Calculated elastic constant C44 and formation energy of crystals that contain nitrogen

For 12 crystals that contain nitrogen, the elastic constant C44 and formation energy were calculated with PET-MAD-S 1.6 using UPET 0.3.1. The results are given in the table.

<table>
<tr><th>crystal</th><th>structure</th><th>C44 (GPa)</th><th>formation energy (eV/atom)</th></tr>
<tr><td>Zr2HfN3</td><td>P-3m1</td><td>170.36</td><td>-1.96</td></tr>
<tr><td>Ti3WN4</td><td>P-3m1</td><td>211.42</td><td>-1.40</td></tr>
<tr><td>Sc2TiAgN4</td><td>P-6m2</td><td>72.59</td><td>-1.23</td></tr>
<tr><td>VN</td><td>rock salt</td><td>71.03</td><td>-1.18</td></tr>
<tr><td>Y3CdN</td><td>Pm-3m</td><td>63.65</td><td>-1.03</td></tr>
<tr><td>Si5PbN8</td><td>I-4</td><td>149.84</td><td>-0.72</td></tr>
<tr><td>Ba2VSbN4</td><td>P4mm</td><td>33.52</td><td>-0.67</td></tr>
<tr><td>Al2GaAs2N</td><td>P3m1</td><td>41.10</td><td>-0.41</td></tr>
<tr><td>GaInN2</td><td>P3m1</td><td>62.88</td><td>-0.32</td></tr>
<tr><td>W4MoN5</td><td>P-6m2</td><td>83.78</td><td>-0.24</td></tr>
<tr><td>Ga2CuGeN4</td><td>P-6m2</td><td>70.24</td><td>-0.02</td></tr>
<tr><td>Ga2InSb2N</td><td>I-4m2</td><td>9.07</td><td>0.14</td></tr>
</table>

In general, the formation energy is lower where the elastic constant C44 is higher. Compared with Y3CdN, W4MoN5 has a higher elastic constant C44 (83.78 GPa against 63.65 GPa) and nevertheless a higher formation energy (-0.24 eV/atom against -1.03 eV/atom).

The same deviation occurs for Ga2CuGeN4 relative to Ba2VSbN4. The higher elastic constant C44 belongs to Ga2CuGeN4 (70.24 GPa vs. 33.52 GPa), but its formation energy is higher (-0.02 eV/atom vs. -0.67 eV/atom). Of the crystals in the table, Ga2InSb2N has the highest formation energy (0.14 eV/atom) and Zr2HfN3 the lowest formation energy (-1.96 eV/atom).